Here the calculated formation energy and band gap are shown for 6 crystals of space group P3_221. The values come from r2SCAN calculations carried out in GPAW. Unlike the other columns, the mean atomic mass needs no calculation, since it is fixed by the formula alone.

<table>
<tr><th>crystal</th><th>formation energy (eV/atom)</th><th>mean atomic mass (u)</th><th>band gap (eV)</th></tr>
<tr><td>SiO2</td><td>−2.9344</td><td>20</td><td>6.595</td></tr>
<tr><td>TiO2</td><td>−3.1608</td><td>27</td><td>3.918</td></tr>
<tr><td>GeO2</td><td>−1.7282</td><td>35</td><td>4.164</td></tr>
<tr><td>SnO2</td><td>−1.4747</td><td>50</td><td>2.379</td></tr>
<tr><td>HfO2</td><td>−3.3662</td><td>70</td><td>4.981</td></tr>
<tr><td>CdSe</td><td>−0.6652</td><td>96</td><td>0.623</td></tr>
</table>

- The two ends of the formation energy column are CdSe, whose value of −0.6652 eV/atom is the highest, and HfO2, whose value of −3.3662 eV/atom is the lowest.
- The band gap mostly runs against the formation energy, so that a higher formation energy tends to come with a smaller band gap.
- TiO2 and SiO2 are one counterexample. The formation energy of SiO2 (−2.9344 eV/atom) is higher than that of TiO2 (−3.1608 eV/atom), but the band gap of SiO2 (6.595 eV) is larger than that of TiO2 (3.918 eV).
- The series SiO2 −2.9344 eV/atom, GeO2 −1.7282 eV/atom, SnO2 −1.4747 eV/atom differs only in one element, taken further down the same group each time. Along it, the formation energy increases at every step.